**Table: density and mean nearest-neighbour distance for crystals that contain iron**

For 8 crystals that contain iron we calculated the density and mean nearest-neighbour distance with HISS in the unnamed code, and the results are in the table below. The mean atomic mass is simply derived from the formula, so it does not depend on the calculations.

| crystal | density (g/cm³) | mean atomic mass (u) | mean nearest-neighbour distance (Å) |
|---|---|---|---|
| FeCoRuGe (F-43m) | 9.562 | 72.1 | 2.534 |
| Fe5Co (P-62m) | 9.558 | 56.4 | 2.398 |
| Nb2Fe3Mo (R-3m) | 9.291 | 74.9 | 2.461 |
| FeCo2Ge (Heusler) | 8.836 | 61.6 | 2.468 |
| FeCo (CsCl type) | 8.069 | 57.4 | 2.485 |
| Ba2TaFeO6 (Fm-3m) | 7.680 | 60.7 | 2.166 |
| Sc2Ga4FeGe2 (I4/mmm) | 6.256 | 63.3 | 2.552 |
| FeAg2GeSe4 (Pmn2_1) | 5.448 | 82.5 | 2.437 |

We see no clear connection between the mean nearest-neighbour distance and the mean atomic mass here. The mean nearest-neighbour distance ranges from 2.166 Å for Ba2TaFeO6 up to 2.552 Å for Sc2Ga4FeGe2.